Listed below are 7 crystals that contain indium with their formation energy, volume per atom and bulk modulus, all calculated in UPET with PET-MAD-S 1.6.

| crystal | structure | formation energy (eV/atom) | volume per atom (Å³) | bulk modulus (GPa) |
|---|---|---|---|---|
| Al3Ga2InPN5 | Cm | -0.746 | 12.93 | 156.60 |
| Ga3InSb4 | P-43m | -0.222 | 30.44 | 45.63 |
| AlGaIn2Sb4 | Cm | -0.230 | 31.98 | 45.01 |
| AlIn3As4 | P-43m | -0.428 | 26.91 | 58.44 |
| ZrHfIn3Au3 | Fmm2 | -0.347 | 19.80 | 103.65 |
| In10SbAs6P3 | P1 | -0.353 | 28.16 | 56.67 |
| InCuAgAu | P4/mmm | -0.034 | 16.93 | 96.14 |

Al3Ga2InPN5 has the highest bulk modulus in the table (156.60 GPa). The lowest belongs to AlGaIn2Sb4 (45.01 GPa). The volume per atom mostly falls as the bulk modulus rises across the table. ZrHfIn3Au3 runs against this: its bulk modulus is higher than that of InCuAgAu (103.65 GPa against 96.14 GPa), yet its volume per atom is larger (19.80 Å³ against 16.93 Å³). The 3 crystals that contain antimony have a mean bulk modulus of 49.10 GPa. The others average 103.71 GPa.